**Point defects in crystals that contain niobium and their computed density of states near the Fermi level, distance to the site's neighbours and change in volume per atom**

Below are density of states near the Fermi level, distance to the site's neighbours and change in volume per atom of 8 point defects in crystals that contain niobium. They come from PBE calculations run in the unnamed code.

```
crystal     crystal structure                      defect  DOS within 0.4 eV of the Fermi level (states/eV per atom)  mean distance to neighbours (Å)  change in volume (%)
Ta5NbN3                    Cm   O-doped, cell of 27 atoms                                                        0.4                            2.181                  0.21
ZrHfNbN3                 Imm2                      20% Ta                                                        0.3                            2.236                 -0.08
Ti3NbAl2C2               P3m1   S-doped, cell of 32 atoms                                                        0.4                            2.297                  2.33
Ta3Nb2C5                 R-3m  Al-doped, cell of 40 atoms                                                        0.3                            2.194                 -0.63
NbPb2                  P6_222                    16.7% Mo                                                        0.7                            3.152                 -0.68
TaNb2N3                  Amm2                       20% W                                                        0.1                            2.206                 -0.48
Ti3NbSi8                   Cm  Mo-doped, cell of 24 atoms                                                        0.4                            2.669                 -0.01
ScTaNb2Re2               Imm2                    8.33% Zr                                                        0.6                            2.734                  0.56
```

For the density of states near the Fermi level, TaNb2N3 with 20% W marks the low end of the table and NbPb2 with 16.7% Mo the high end. As a tendency, a higher density of states near the Fermi level goes with a larger distance to the site's neighbours. The tendency does not hold for O-doped Ta5NbN3 and ZrHfNbN3 with 20% Ta. O-doped Ta5NbN3 has a higher density of states near the Fermi level (0.4 states/eV per atom vs. 0.3 states/eV per atom). Its distance to the site's neighbours is nonetheless smaller (2.181 Å vs. 2.236 Å). The 3 crystals that contain nitrogen have a mean density of states near the Fermi level of 0.3 states/eV per atom. The others average 0.5 states/eV per atom.